For 8 crystals that contain oxygen, the net spin moment per atom and volume per atom given here were calculated with r2SCAN, using the unnamed code. The mean atomic mass is not a result of the calculations but follows directly from the formula.

| crystal | net moment per atom (μB) | mean atomic mass (u) | volume per atom (Å³) |
|---|---|---|---|
| SrCu2Pb3O6 (C2) | 0.00 | 77.69 | 14.92 |
| Cu4O3 (I4_1/amd) | 0.28 | 43.17 | 11.84 |
| SrReTeO6 (P312) | 0.11 | 55.27 | 14.77 |
| K4MoCO6 (C2) | 0.17 | 30.03 | 16.89 |
| Hf2VWO8 (Cmmm) | 0.25 | 59.98 | 11.88 |
| Sr2HfRuO6 (P4/mmm) | 0.20 | 55.08 | 12.97 |
| MgCd2CoO4 (P3m1) | 0.38 | 46.51 | 13.95 |
| Ca2Cr2O5 (Pbam) | 0.67 | 29.35 | 11.63 |

At 0.67 μB, the net spin moment per atom of Ca2Cr2O5 is the largest listed here. The smallest value, 0.00 μB, is that of SrCu2Pb3O6. As a rule, though with some exceptions, the crystals with the larger volumes per atom have the smaller net spin moments per atom. MgCd2CoO4 goes against this trend. Its volume per atom is larger than that of Hf2VWO8, 13.95 Å³ against 11.88 Å³. Yet its net spin moment per atom is larger, 0.38 μB against 0.25 μB.